Point defects in crystals that contain ruthenium: calculated change in volume per atom, substitution energy and distance to the site's neighbours

The change in volume per atom, substitution energy and distance to the site's neighbours shown in the table for 11 point defects in crystals that contain ruthenium are not measured but computed, using SevenNet-l3i5 as implemented in SevenNet 0.13.0.

| crystal | crystal structure | defect | change in volume (%) | substitution energy (eV) | mean distance to neighbours (Å) |
|---|---|---|---|---|---|
| Al2Ru | I4/mmm | Ag-doped, −0.5% biaxial strain in the (001) plane, cell of 27 atoms | 1.6 | 2.21 | 2.83 |
| NbAlRu2 | Heusler | Zn-doped, cell of 32 atoms | 0.0 | 1.47 | 2.72 |
| TaRuSb | half-Heusler | V-doped, cell of 24 atoms | −0.5 | 0.25 | 2.70 |
| IrRu | R-3m | Fe-doped, cell of 32 atoms | −0.4 | 0.16 | 2.69 |
| Co3RuSi3Ge | R3 | Pd-doped, cell of 32 atoms | 0.7 | 0.30 | 2.65 |
| Al2CoRu | Heusler | Cd-doped, cell of 32 atoms | 1.5 | 2.99 | 2.63 |
| Al2PtRu | Heusler | Cu-doped, cell of 32 atoms | −0.2 | 1.94 | 2.63 |
| Co2NiRuSi8 | P4/mmm | Zn-doped, cell of 24 atoms | 3.6 | 2.14 | 2.54 |
| BaRuO3 | R-3m | S-doped, cell of 30 atoms | 2.3 | 2.10 | 2.37 |
| LaRu2P2 | I4/mmm | Co-doped, cell of 25 atoms | −0.7 | 0.18 | 2.26 |
| RuO2 | rutile | F-doped, cell of 24 atoms | 0.7 | −0.73 | 2.10 |

A general trend links the two properties, in that a larger change in volume per atom usually comes with a higher substitution energy. Compare F-doped RuO2 with V-doped TaRuSb: F-doped RuO2 has the larger change in volume per atom, 0.7 % against −0.5 %, while its substitution energy of −0.73 eV is lower than the 0.25 eV of V-doped TaRuSb.

Among the crystals in the table, 4 contain aluminium. Their mean substitution energy is 2.15 eV, whereas the mean for the others is 0.63 eV. The two ends of the table in substitution energy are Cd-doped Al2CoRu, with 2.99 eV, and F-doped RuO2, with −0.73 eV, the former having the highest substitution energy and the latter the lowest substitution energy. These are neutral defects, and their energies are stated for the exchange of atoms with the pure elements.